Listed here are 8 crystals of space group P-6m2 that contain nitrogen, each with its density of states near the Fermi level and formation energy as calculated in the unnamed plane-wave code at the r2SCAN level.

| crystal | DOS within 0.2 eV of the Fermi level (states/eV per atom) | formation energy (eV/atom) |
|---|---|---|
| Ta3V2N5 | 0.1 | -1.286 |
| Nb2CN | 0.4 | -0.967 |
| W2Mo3N5 | 0.6 | -0.317 |
| Hf2CN | 0.2 | -1.379 |
| Zr2CN | 0.2 | -1.370 |
| Ti2CN | 0.4 | -1.366 |
| Nb2MoN3 | 0.4 | -1.006 |
| V3MoN4 | 0.3 | -1.147 |

The formation energy and the density of states near the Fermi level broadly move together here, with a higher formation energy typically paired with a higher density of states near the Fermi level. The tendency does not hold for V3MoN4 and Ti2CN. Although the formation energy of V3MoN4 is higher (-1.147 eV/atom against -1.366 eV/atom), its density of states near the Fermi level is lower than that of Ti2CN (0.3 states/eV per atom against 0.4 states/eV per atom).